Listed below are the estimated Vickers hardness, transverse speed of sound and elastic constant C33 of 7 crystals of space group P3m1. All values are calculated, with WC as the method and SIESTA as the program.

| crystal | estimated Vickers hardness (GPa) | transverse speed of sound (km/s) | C33 (GPa) |
|---|---|---|---|
| GeSn | 3.9 | 2.2 | 99.72 |
| In2AsP | 4.3 | 2.4 | 117.44 |
| GaAlSb2 | 4.4 | 2.5 | 111.42 |
| Ga2SbAs | 4.9 | 2.5 | 125.66 |
| Al2SbAs | 4.8 | 2.8 | 125.46 |
| Ga2AsP | 7.0 | 3.2 | 169.35 |
| B2SbAs | 14.9 | 4.2 | 299.84 |

At the upper end of the range, B2SbAs reaches an elastic constant C33 of 299.84 GPa. At the lower end stands GeSn, with 99.72 GPa. In general, the higher the elastic constant C33, the higher the estimated Vickers hardness, with some exceptions. In2AsP and GaAlSb2 form an exception: the higher elastic constant C33 belongs to In2AsP (117.44 GPa, compared with 111.42 GPa), whereas its estimated Vickers hardness (4.3 GPa) is lower than that of GaAlSb2 (4.4 GPa).